Crystals with the cubic perovskite structure and their calculated formation energy, volume per atom and density

For 13 crystals with the cubic perovskite structure, the formation energy, volume per atom and density given in the table were obtained from SevenNet-l3i5 calculations performed with SevenNet. The column of mean atomic masses is derived from the formulas and is not a result of the calculations.

\begin{tabular}{lrrrr}
\hline
crystal & formation energy (eV/atom) & volume per atom (Å³) & mean atomic mass (u) & density (g/cm³) \\
\hline
CaNiH3 & -0.455 & 8.8 & 20.36 & 3.852 \\
SiPbO3 & -1.753 & 10.5 & 56.66 & 8.936 \\
GaInO3 & -1.097 & 11.4 & 46.51 & 6.747 \\
GaBiO3 & -1.313 & 11.8 & 65.34 & 9.182 \\
LaGaO3 & -2.621 & 12.0 & 51.33 & 7.116 \\
BaRuO3 & -1.708 & 13.4 & 57.28 & 7.085 \\
BaNbO3 & -2.764 & 14.3 & 55.65 & 6.444 \\
LaFeS3 & -1.034 & 18.5 & 58.19 & 5.209 \\
KSnF3 & -2.466 & 20.9 & 42.96 & 3.419 \\
KPbF3 & -2.506 & 22.7 & 60.66 & 4.436 \\
KPbCl3 & -1.467 & 37.0 & 70.53 & 3.168 \\
LiPbBr3 & -0.927 & 41.9 & 90.77 & 3.600 \\
KPbBr3 & -1.293 & 42.5 & 97.20 & 3.797 \\
\hline
\end{tabular}

- Of all entries, KPbBr3 shows the largest volume per atom, 42.5 Å³, and CaNiH3 the smallest, 8.8 Å³.
- Across the table, the mean atomic mass generally follows the volume per atom: where the volume per atom is larger, the mean atomic mass is usually higher too.
- For KSnF3 and GaBiO3 the tendency does not hold. With 20.9 Å³, the volume per atom of KSnF3 is larger than the 11.8 Å³ of GaBiO3, yet its mean atomic mass, 42.96 u, is lower than 65.34 u.
- The 5 crystals that contain lead have a mean volume per atom of 30.9 Å³, while the remaining ones average 13.9 Å³.
- Replacing one element by its heavier group neighbour raises the volume per atom at each step of the series KPbF3 22.7 Å³, KPbCl3 37.0 Å³, KPbBr3 42.5 Å³.